# The density of states near the Fermi level, mean nearest-neighbour distance and surface energy of films with (100) faces

Using GPAW 26.7.0 and the PBE method, we computed the density of states near the Fermi level, mean nearest-neighbour distance and surface energy for 15 films with (100) faces, and the table gathers them in one place.

| crystal | crystal structure | film | DOS within 0.2 eV of the Fermi level (states/eV per atom) | mean nearest-neighbour distance (Å) | surface energy (J/m²) |
|---|---|---|---|---|---|
| ZrGe(100) | Pnma | 3.5 Å | 0.9 | 2.6727 | 1.937 |
| FeCoN(100) | Pmn2_1 | 7.0 Å | 1.0 | 1.8555 | 1.590 |
| CaBe2Ge2(100) | P4/nmm | 8.1 Å | 0.3 | 2.4667 | 0.883 |
| YGa2Pt2(100) | I4/mmm | 4.1 Å | 0.6 | 2.5253 | 1.160 |
| NbReSi4(100) | C2/m | 15.9 Å | 0.4 | 2.5486 | 1.928 |
| TiVO4(100) | I-4m2 | 3.8 Å | 0.6 | 1.8203 | 0.405 |
| Hf4InAg(100) | C2/m | 11.6 Å | 1.3 | 2.9918 | 2.624 |
| CsO2(100) | I4/mmm | 11.2 Å | 2.3 | 1.8953 | 0.190 |
| ZrGa3(100) | I4/mmm | 7.8 Å | 0.7 | 2.7707 | 1.468 |
| WMoSi2Ge2(100) | C2/m | 16.2 Å | 0.5 | 2.6259 | 1.851 |
| YMnAs2(100) | P4/nmm | 3.9 Å | 0.5 | 2.5228 | 1.097 |
| CaYAgGe(100) | C2/m | 11.0 Å | 0.6 | 2.8764 | 0.623 |
| W3Si4Ge2(100) | Fmm2 | 4.6 Å | 0.7 | 2.5599 | 1.896 |
| BaPd2As2(100) | I4/mmm | 9.0 Å | 0.5 | 2.6685 | 0.619 |
| PtGe2(100) | Pnnm | 8.7 Å | 0.6 | 2.4850 | 1.388 |

In this table, the density of states near the Fermi level and the surface energy show no clear relation to each other. The highest density of states near the Fermi level belongs to CsO2(100) (2.3 states/eV per atom), while CaBe2Ge2(100) has the lowest (0.3 states/eV per atom).